Here are 7 crystals that contain neodymium. We calculated their net spin moment per atom outside the frozen 4f shells, formation energy and volume per atom with PBE, using VASP 6.6.1. The mean atomic mass is just the formula, worked out. No calculation needed.

```
crystal               net moment per atom, without frozen 4f (μB)  mean atomic mass (u)  formation energy (eV/atom)  volume per atom (Å³)
Nd2Co4Ge3Sn2 (Cmcm)                                          0.07                  89.0                       -0.33                 18.63
NdNi9Au2 (R-3m)                                              0.32                  88.9                       -0.10                 13.48
Nd2Mn3Al9 (Cmcm)                                             0.53                  49.7                       -0.32                 17.61
NdFe9Mo3 (Imm2)                                              1.16                  71.9                        0.03                 13.74
NdCoPb4 (Cmcm)                                               0.00                 172.0                       -0.05                 26.69
Pr2Nd2Cr2As5 (P-3m1)                                         0.00                  95.4                       -1.05                 24.82
NdTm2Ga6Co9 (P6/mmm)                                         0.17                  79.5                       -0.36                 14.87
```

Mean net spin moment per atom outside the frozen 4f shells: 0.08 μB for the 3 crystals that contain cobalt, 0.50 μB for the others. Put the net spin moment per atom outside the frozen 4f shells next to the mean atomic mass. Mostly, when one goes up, the other goes down. The trend isn't perfect. Compare NdNi9Au2 with NdTm2Ga6Co9. Net spin moment per atom outside the frozen 4f shells: 0.32 μB and 0.17 μB. Mean atomic mass: 88.9 u and 79.5 u. So NdNi9Au2 has the larger net spin moment per atom outside the frozen 4f shells, but its mean atomic mass is higher. With PBE, volumes are usually slightly too large. That makes the densities slightly too low.